For 14 crystals that contain sulfur, we collect here the density, maximum atomic spin moment and mean nearest-neighbour distance as obtained from PBEsol calculations carried out in GPAW 26.7.0.

```
crystal    structure  density (g/cm³)  max. spin moment of an atom (μB)  mean nearest-neighbour distance (Å)
K4CrCuS4        I222              2.7                               2.6                                2.643
LiCrS2          C2/m              3.4                               2.5                                2.423
KMnCu3S4       P-43m              3.7                               2.6                                2.298
NbCrS2O10         P4              3.9                               2.3                                1.583
Fe3SO6            R3              4.2                               3.5                                1.756
MnCr2S4         C2/m              4.3                               3.6                                2.346
YVSi2S2         P4mm              4.4                               0.3                                2.548
CrCuSnS4        Imma              4.7                               2.5                                2.331
Mn2S3           R-3c              4.7                               2.1                                2.270
MnS2            Pnnm              4.9                               1.1                                2.211
Fe3S4          Fd-3m              4.9                               1.5                                2.145
Mn2SeS         P-6m2              5.8                               3.5                                2.477
Ba3Fe2SO5     P4/mmm              6.0                               3.2                                2.282
Ce2SO2         P-3m1              6.5                               0.8                                2.454
```

The largest mean nearest-neighbour distance in the table belongs to K4CrCuS4 (2.643 Å), and the smallest to NbCrS2O10 (1.583 Å). There is no evident connection here between the density and the mean nearest-neighbour distance.